The following table contains calculated outward shift of the neighbours, defect formation energy and maximum shift of a host atom for 10 point defects in crystals that contain magnesium. The calculations were done with PET-OMat-S in UPET.

| crystal | crystal structure | defect | mean outward shift of neighbours (Å) | defect formation energy (eV) | max. shift of a host atom (Å) |
|---|---|---|---|---|---|
| MgZn3Cd2O6 | P3m1 | Mg-on-Zn antisite (site 2 of 3), cell of 36 atoms | -0.013 | -2.38 | 0.01 |
| Mg6HgSn | P4/mmm | Hg-on-Sn antisite, cell of 32 atoms | -0.019 | -0.09 | 0.03 |
| Mg3BN3 | P4/mmm | Mg vacancy (4-fold site), cell of 55 atoms | 0.095 | 4.11 | 0.13 |
| MgPtO2 | R-3m | Pt vacancy, cell of 27 atoms | 0.068 | 3.49 | 0.16 |
| MgSiP2 | I-42d | Si-on-P antisite, cell of 32 atoms | 0.039 | 1.95 | 0.09 |
| CaMgC4 | Cm | C vacancy (site 4 of 4), cell of 23 atoms | -0.781 | 2.83 | 0.78 |
| Mg2SiGeO6 | Cm | Mg vacancy (6-fold site), cell of 29 atoms | 0.208 | 5.40 | 1.64 |
| Mg2ZnCd4HgTe8 | Imm2 | Cd vacancy, cell of 31 atoms | -0.201 | 2.34 | 0.33 |
| Mg2ZnCd2Te5 | Cm | Zn-on-Cd antisite (site 1 of 2), cell of 30 atoms | -0.150 | 0.04 | 0.16 |
| Mg3Zn3SeS5 | P3m1 | Zn-on-Mg antisite (site 3 of 3), cell of 36 atoms | -0.074 | 1.23 | 0.08 |

Of the crystals in the table, the Mg vacancy in Mg2SiGeO6 has the largest maximum shift of a host atom (1.64 Å) and the Mg-on-Zn antisite in MgZn3Cd2O6 the smallest (0.01 Å). Crystals with a larger maximum shift of a host atom tend to have a higher defect formation energy as well, although the trend is not without exceptions. The tendency does not hold for the Cd vacancy in Mg2ZnCd4HgTe8 and the Mg vacancy in Mg3BN3. The maximum shift of a host atom of the Cd vacancy in Mg2ZnCd4HgTe8 is larger (0.33 Å, against 0.13 Å for the Mg vacancy in Mg3BN3). Its defect formation energy is lower (2.34 eV, against 4.11 eV). Another exception concerns the Zn-on-Cd antisite in Mg2ZnCd2Te5 and the Si-on-P antisite in MgSiP2. Although the maximum shift of a host atom of the Zn-on-Cd antisite in Mg2ZnCd2Te5 is larger (0.16 Å compared with 0.09 Å), its defect formation energy (0.04 eV) is lower than that of the Si-on-P antisite in MgSiP2 (1.95 eV).